## Point defects in crystals that contain gallium, calculated maximum gap near the Fermi level and defect formation energy

For 8 point defects in crystals that contain gallium, the maximum gap near the Fermi level and defect formation energy were calculated with r2SCAN in VASP 6.6.1 and are given in the table.

\begin{tabular}{lrrrr}
\hline
crystal & crystal structure & defect & max. gap near the Fermi level (eV) & defect formation energy (eV) \\
\hline
Al2GaInO6 & R3 & Al-on-Ga antisite, cell of 40 atoms & 4.0 & -3.012 \\
MgGa2O4 & Imma & Ga-on-Mg antisite, cell of 28 atoms & 3.2 & 4.048 \\
InGaZnO4 & Imma & In-on-Ga antisite, cell of 28 atoms & 2.3 & 0.950 \\
TaGa2SbO8 & Cmmm & O vacancy (next to 1 Ga, 1 Sb and 1 Ta), cell of 23 atoms & 1.9 & 3.935 \\
Al4Ga3AsP6 & R3m & Ga-on-Al antisite (site 3 of 4), cell of 56 atoms & 1.5 & 0.469 \\
Al3GaInP5 & R3m & H interstitial, cell of 31 atoms & 1.0 & 1.954 \\
Al2Ga3As4P & R3m & P-on-Al antisite (next to 1 As and 3 P), cell of 30 atoms & 0.5 & 3.327 \\
Ga2NiS4 & – & Ni vacancy, sheet, cell of 27 atoms & 0.5 & 2.610 \\
\hline
\end{tabular}

The mean maximum gap near the Fermi level is 2.9 eV among the 4 crystals that contain oxygen and 0.9 eV among the rest. No clear link between defect formation energy and maximum gap near the Fermi level appears here.